**Calculated elastic constant C33 and mean nearest-neighbour distance of crystals of four elements**

For each of 10 crystals of four elements, the table lists the elastic constant C33 and mean nearest-neighbour distance. These are computed values, obtained with r2SCAN+D3(BJ) as implemented in GPAW.

| crystal | structure | C33 (GPa) | mean nearest-neighbour distance (Å) |
|---|---|---|---|
| AlGaInAs3 | P3m1 | 153 | 2.4869 |
| Al3BAs2P2 | P3m1 | 225 | 2.2488 |
| Zn3HgSe2S2 | P3m1 | 129 | 2.3990 |
| Na2Ag2TeSe | P4mm | 65 | 2.8872 |
| ZnCd2Te2S | P3m1 | 94 | 2.6157 |
| Ca2H2BrCl | P4mm | 35 | 2.5103 |
| Mg3HgSe2S2 | P3m1 | 86 | 2.5048 |
| AlGaInSb3 | P3m1 | 113 | 2.6878 |
| ZnHg2Te2S | P3m1 | 91 | 2.6299 |
| AlGaInP3 | P3m1 | 170 | 2.3870 |

There is a tendency for the mean nearest-neighbour distance to be smaller when the elastic constant C33 is higher. One exception is AlGaInSb3. Its elastic constant C33 is higher than that of Ca2H2BrCl (113 GPa against 35 GPa), and still its mean nearest-neighbour distance, at 2.6878 Å, is larger than that of Ca2H2BrCl, at 2.5103 Å.